# Crystals that contain antimony: formation energy, mean nearest-neighbour distance and density

Below are the formation energy, mean nearest-neighbour distance and density of 12 crystals that contain antimony. They come from PBEsol calculations in VASP.

| crystal | structure | formation energy (eV/atom) | mean nearest-neighbour distance (Å) | density (g/cm³) |
|---|---|---|---|---|
| K4Mg4SbAs3 | I4mm | -0.6506 | 2.979 | 3.0 |
| Al2GaSb2As | Imm2 | -0.1784 | 2.532 | 4.5 |
| Ga4Sb2AsP | P-42m | -0.1892 | 2.472 | 5.3 |
| GaIn4Sb4P | Cm | -0.0926 | 2.646 | 5.6 |
| BaBe2Sb2 | I4/mmm | -0.3404 | 2.726 | 5.6 |
| Ge2Sb2Se5 | Cm | -0.2190 | 2.669 | 5.7 |
| CaZnCdSb2 | P3m1 | -0.4193 | 2.857 | 5.8 |
| Ga5InSb5N | Pmm2 | 0.0590 | 2.526 | 5.8 |
| In8CdHgSb8Se2 | Cm | -0.1204 | 2.756 | 5.8 |
| BiSbS3 | C2/m | 0.1358 | 2.511 | 5.9 |
| Sb4Te2Se | R-3m | -0.1275 | 2.969 | 6.6 |
| CoSbO3 | P4mm | -1.0581 | 1.928 | 7.0 |

The mean nearest-neighbour distance ranges from 1.928 Å for CoSbO3 to 2.979 Å for K4Mg4SbAs3. In this table, mean nearest-neighbour distance and formation energy show no clear relation. K4Mg4SbAs3 and Sb4Te2Se have nearly the same mean nearest-neighbour distance, 2.979 Å and 2.969 Å. Their formation energies differ clearly: -0.6506 eV/atom and -0.1275 eV/atom.